### Net spin moment per atom, degree of spin polarisation near the Fermi level, mean nearest-neighbour distance and density of states near the Fermi level of crystals that contain tellurium

The net spin moment per atom, degree of spin polarisation near the Fermi level, mean nearest-neighbour distance and density of states near the Fermi level of 9 crystals that contain tellurium are given in the table. All of them were obtained from calculations with rev-vdW-DF2 in VASP 6.6.1.

```
crystal	structure	net moment per atom (μB)	degree of spin polarisation (%)	mean nearest-neighbour distance (Å)	DOS within 0.2 eV of the Fermi level (states/eV per atom)
FeTe	rock salt	1.3	77.1	2.700	2.33
FeCuTeO	P4/nmm	0.9	59.5	2.287	0.90
FeBiSbTe4	R3m	0.5	54.4	2.934	0.77
TaCrTe4	P-6m2	0.3	34.2	2.749	0.80
VTe2	P6_3/mmc	0.3	36.4	2.703	0.43
Cr2TeSe	P4mm	0.2	47.1	2.473	0.77
CoBi2Te4	R-3m	0.1	44.6	2.888	0.48
CoCuTe3	C2/m	0.1	21.6	2.581	0.80
MgTiGe2Te5	P3m1	0.0	31.8	2.811	0.41
```

Of the crystals in the table, FeTe has the highest degree of spin polarisation near the Fermi level (77.1 %) and CoCuTe3 the lowest degree of spin polarisation near the Fermi level (21.6 %). The degree of spin polarisation near the Fermi level and the net spin moment per atom mostly move together in this table, with a higher degree of spin polarisation near the Fermi level usually meaning a larger net spin moment per atom. The tendency does not hold for CoBi2Te4 and TaCrTe4. Although CoBi2Te4 has a higher degree of spin polarisation near the Fermi level (44.6 % against 34.2 %), its net spin moment per atom (0.1 μB) is smaller than that of TaCrTe4 (0.3 μB).